Point defects in crystals that contain thorium, with calculated distance to the site's neighbours and change in volume per atom

This entry gives distance to the site's neighbours and change in volume per atom for 10 point defects in crystals that contain thorium. The values come from PBEsol calculations in the unnamed plane-wave code.

```
crystal   crystal structure                                           defect  mean distance to neighbours (Å)  change in volume (%)
ThCr2B6                Immm                                          5.56% F                            2.069                 2.617
ThCoSi3                I4mm                       As-doped, cell of 25 atoms                            2.294                 0.786
ThSiO4             I4_1/amd                        Y-doped, cell of 48 atoms                            2.372                -0.945
ThGa2              I4_1/amd   5% In, +1.6% biaxial strain in the (001) plane                            2.543                 0.676
ThIrSi3                I4mm  16.7% Ga, −2% biaxial strain in the (001) plane                            2.555                 1.281
ThAlRh                P-62m                                         11.1% Zn                            2.788                -0.297
ThInNi                P-62m                                         16.7% Pt                            2.977                 1.671
ThS2                   Pnma                       As-doped, cell of 24 atoms                            3.169                 0.744
ThRu2              I4_1/amd    25% Ba, +1% biaxial strain in the (001) plane                            3.226                 1.470
ThAl2Au2             P4/nmm                                           25% La                            3.378                 0.692
```

The largest distance to the site's neighbours is that of ThAl2Au2 with 25% La, at 3.378 Å. The smallest distance to the site's neighbours is that of ThCr2B6 with 5.56% F, at 2.069 Å. No clear trend connects change in volume per atom with distance to the site's neighbours for these crystals. The mean distance to the site's neighbours is 2.407 Å over the 3 crystals that contain silicon. Over the others it is 2.879 Å.